For 7 point defects in crystals that contain carbon, the defect formation energy, outward shift of the neighbours and maximum shift of a host atom were calculated with PET-OMat-S using UPET 0.3.1. The results are given below.

```
crystal,crystal structure,defect,defect formation energy (eV),mean outward shift of neighbours (Å),max. shift of a host atom (Å)
Si2GeC,P3m1,"Ge vacancy (site 1 of 2), cell of 31 atoms",-1.60,-0.556,1.85
Si7C,Cm,"C-on-Si antisite (site 7 of 7), −0.75% biaxial strain in the (001) plane, cell of 32 atoms",1.40,-0.314,0.34
ZrSiC2,R3m,"C-on-Zr antisite, +3.6% biaxial strain in the (0001) plane, cell of 28 atoms",3.42,-0.253,0.47
TiTaNb2C4,P2/m,"Ti-on-Ta antisite, cell of 32 atoms",-0.54,-0.012,0.02
V3CN2,P-3m1,"V vacancy (next to 6 N), cell of 23 atoms",1.52,0.033,0.12
TiTaNbC3,P3m1,"Ti vacancy, cell of 23 atoms",6.00,0.054,0.06
Ti2CN,R-3m,"Ti vacancy, +1.5% biaxial strain in the (0001) plane, cell of 27 atoms",5.52,0.065,0.08
```

The maximum shift of a host atom is mostly smaller where the outward shift of the neighbours is larger, though not in every case. The Ti vacancy in Ti2CN and the Ti-on-Ta antisite in TiTaNb2C4 run against this tendency: the Ti vacancy in Ti2CN has the larger outward shift of the neighbours (0.065 Å against −0.012 Å), yet its maximum shift of a host atom is larger (0.08 Å against 0.02 Å).

Of the crystals listed, the Ge vacancy in Si2GeC has the largest maximum shift of a host atom (1.85 Å) and the Ti-on-Ta antisite in TiTaNb2C4 the smallest maximum shift of a host atom (0.02 Å). Crystals that contain silicon, 3 in number, average a maximum shift of a host atom of 0.89 Å. The rest average 0.07 Å. The defect energies refer to neutral defects and to exchange of atoms with the pure elements.